## Electron affinity, ionisation energy and band gap of sheets that contain gallium

The following table collects calculated values of the electron affinity, ionisation energy and band gap for 10 sheets that contain gallium. Each value was obtained with PBE0@PBE, as implemented in GPAW 26.7.0. The structures were not relaxed at the level used here. They were relaxed beforehand with PBE.

| crystal | electron affinity (eV) | ionisation energy (eV) | band gap (eV) |
|---|---|---|---|
| GaN | 2.421 | 6.589 | 4.168 |
| AlGa2Se2S | 3.177 | 6.816 | 3.638 |
| GaInTe2 | 3.382 | 6.053 | 2.671 |
| GaSe | 3.410 | 6.672 | 3.262 |
| GaInSe2 | 3.710 | 6.665 | 2.954 |
| GaTeCl | 3.749 | 7.524 | 3.775 |
| GaBiTe2Se | 3.896 | 6.159 | 2.264 |
| Ga2In4Se3S3 | 3.975 | 6.895 | 2.919 |
| Ga3SbTe6 | 4.176 | 5.442 | 1.266 |
| GaBi2SbTe6 | 4.450 | 5.645 | 1.195 |

Crystals with a larger electron affinity tend to have a smaller band gap. The tendency does not hold for GaTeCl and GaInTe2. Of the two, GaTeCl has the larger electron affinity, at 3.749 eV compared with 3.382 eV. Its band gap, however, is larger: 3.775 eV compared with 2.671 eV. Averaged over the 5 crystals that contain tellurium, the band gap is 2.234 eV. The remaining crystals average 3.388 eV.